Density, maximum zone-centre phonon frequency without LO shift, formation energy and minimum optical phonon frequency of crystals that contain selenium

The table lists 12 crystals that contain selenium with their density, maximum zone-centre phonon frequency without LO shift, formation energy and minimum optical phonon frequency. All values come from PET-OMat-S calculations run in UPET.

```
crystal      structure  density (g/cm³)  max. phonon at Γ, no LO shift (cm⁻¹)  formation energy (eV/atom)  min. optical phonon at Γ (cm⁻¹)
BiPSe4              Cm              4.3                                 373.3                       0.002                              −45
Hg3TeSe2         P-3m1              9.4                                 102.8                      −0.020                              −72
Hg3Pb2SeS4        Imm2              6.5                                 235.1                      −0.218                              −30
GaTlSeS         P4/mmm              6.8                                 179.6                      −0.236                             −124
SnBi2Se4         I-4m2              6.7                                 135.5                      −0.302                              −79
Mn3RuSe8           R-3              7.4                                 351.1                      −0.373                              131
Cd5Se4S           R-3m              6.5                                 207.8                      −0.483                              −36
Pb3TeSe2        I4/mmm              7.9                                 108.1                      −0.498                              −31
Cd2Pb3Se2S3        R3m              7.1                                 224.7                      −0.512                              −44
Ca3SeC           Pm-3m              2.9                                 373.9                      −0.581                              −31
Ti5Te2Se2         C2/m              6.0                                 292.9                      −0.882                               86
Mg3Cd3SeS5          Cm              3.6                                 347.8                      −1.009                               42
```

Put the density next to the maximum zone-centre phonon frequency without LO shift. Where the density is higher, the maximum zone-centre phonon frequency without LO shift is mostly lower. Compare Mn3RuSe8 with Cd5Se4S. The density is 7.4 g/cm³ for Mn3RuSe8 and 6.5 g/cm³ for Cd5Se4S. The maximum zone-centre phonon frequency without LO shift is 351.1 cm⁻¹ for Mn3RuSe8 and 207.8 cm⁻¹ for Cd5Se4S. So here the trend breaks, since the maximum zone-centre phonon frequency without LO shift of Mn3RuSe8 is higher. If you see a negative phonon frequency below, read it as imaginary. Imaginary frequencies mean the structure is not stable. It would not stay in this form.